### Table of mean nearest-neighbour distance, minimum direct gap, surface energy and ionisation energy for films that contain mercury

The table lists the mean nearest-neighbour distance, minimum direct gap, surface energy and ionisation energy of 15 films that contain mercury, calculated with PBEsol in VASP 6.6.1.

```json
[
  {"crystal": "Mg3HgTe2S2(11-20)", "crystal structure": "P3m1", "film": "4.3 Å", "mean nearest-neighbour distance (Å)": 2.48, "minimum direct gap (eV)": 2.61, "surface energy (J/m²)": 0.282, "ionisation energy (eV)": 5.890},
  {"crystal": "Mg3Hg2SeS4(11-20)", "crystal structure": "R3m", "film": "4.1 Å", "mean nearest-neighbour distance (Å)": 2.41, "minimum direct gap (eV)": 2.06, "surface energy (J/m²)": 0.356, "ionisation energy (eV)": 5.823},
  {"crystal": "Zn3HgS4(11-20)", "crystal structure": "P3m1", "film": "9.6 Å", "mean nearest-neighbour distance (Å)": 2.31, "minimum direct gap (eV)": 1.67, "surface energy (J/m²)": 0.329, "ionisation energy (eV)": 5.802},
  {"crystal": "CdHgS2(11-20)", "crystal structure": "R3m", "film": "6.2 Å", "mean nearest-neighbour distance (Å)": 2.48, "minimum direct gap (eV)": 1.28, "surface energy (J/m²)": 0.361, "ionisation energy (eV)": 5.694},
  {"crystal": "CdHg4S5(100)", "crystal structure": "Imm2", "film": "6.2 Å", "mean nearest-neighbour distance (Å)": 2.49, "minimum direct gap (eV)": 1.01, "surface energy (J/m²)": 0.311, "ionisation energy (eV)": 5.583},
  {"crystal": "MgHgTe2(11-20)", "crystal structure": "R3m", "film": "4.6 Å", "mean nearest-neighbour distance (Å)": 2.73, "minimum direct gap (eV)": 1.94, "surface energy (J/m²)": 0.233, "ionisation energy (eV)": 5.458},
  {"crystal": "HgSe(11-20)", "crystal structure": "wurtzite", "film": "4.3 Å", "mean nearest-neighbour distance (Å)": 2.55, "minimum direct gap (eV)": 1.41, "surface energy (J/m²)": 0.138, "ionisation energy (eV)": 5.452},
  {"crystal": "CdHg2Se3(11-20)", "crystal structure": "P3m1", "film": "6.5 Å", "mean nearest-neighbour distance (Å)": 2.60, "minimum direct gap (eV)": 0.89, "surface energy (J/m²)": 0.270, "ionisation energy (eV)": 5.378},
  {"crystal": "Hg2TeSe(110)", "crystal structure": "Pmc2_1", "film": "3.9 Å", "mean nearest-neighbour distance (Å)": 2.64, "minimum direct gap (eV)": 0.91, "surface energy (J/m²)": 0.140, "ionisation energy (eV)": 5.165},
  {"crystal": "Zn4HgTe5(11-20)", "crystal structure": "R3m", "film": "6.5 Å", "mean nearest-neighbour distance (Å)": 2.61, "minimum direct gap (eV)": 1.47, "surface energy (J/m²)": 0.299, "ionisation energy (eV)": 5.156},
  {"crystal": "HgCdTe2(110)", "crystal structure": "Pmc2_1", "film": "11.9 Å", "mean nearest-neighbour distance (Å)": 2.77, "minimum direct gap (eV)": 0.76, "surface energy (J/m²)": 0.186, "ionisation energy (eV)": 5.065},
  {"crystal": "Hg5Te4S(100)", "crystal structure": "Imm2", "film": "9.1 Å", "mean nearest-neighbour distance (Å)": 2.66, "minimum direct gap (eV)": 0.67, "surface energy (J/m²)": 0.163, "ionisation energy (eV)": 5.019},
  {"crystal": "Hg3Te2Se(100)", "crystal structure": "I-4m2", "film": "6.8 Å", "mean nearest-neighbour distance (Å)": 2.71, "minimum direct gap (eV)": 0.57, "surface energy (J/m²)": 0.203, "ionisation energy (eV)": 4.960},
  {"crystal": "HgP2(11-20)", "crystal structure": "P6_3/mmc", "film": "4.9 Å", "mean nearest-neighbour distance (Å)": 2.49, "minimum direct gap (eV)": 1.10, "surface energy (J/m²)": 0.428, "ionisation energy (eV)": 4.834},
  {"crystal": "Na4HgP2(11-20)", "crystal structure": "R-3m", "film": "9.9 Å", "mean nearest-neighbour distance (Å)": 2.63, "minimum direct gap (eV)": 0.85, "surface energy (J/m²)": 0.395, "ionisation energy (eV)": 3.543}
]
```

With 5.890 eV, Mg3HgTe2S2(11-20) has the highest ionisation energy of all, while the ionisation energy of Na4HgP2(11-20), 3.543 eV, is the lowest in the table. The ionisation energy and the minimum direct gap mostly rise together: crystals with a higher ionisation energy usually show a larger minimum direct gap. The tendency does not hold for CdHg4S5(100) and Zn4HgTe5(11-20). Although CdHg4S5(100) has a higher ionisation energy (5.583 eV, compared with 5.156 eV), its minimum direct gap is smaller: 1.01 eV against 1.47 eV.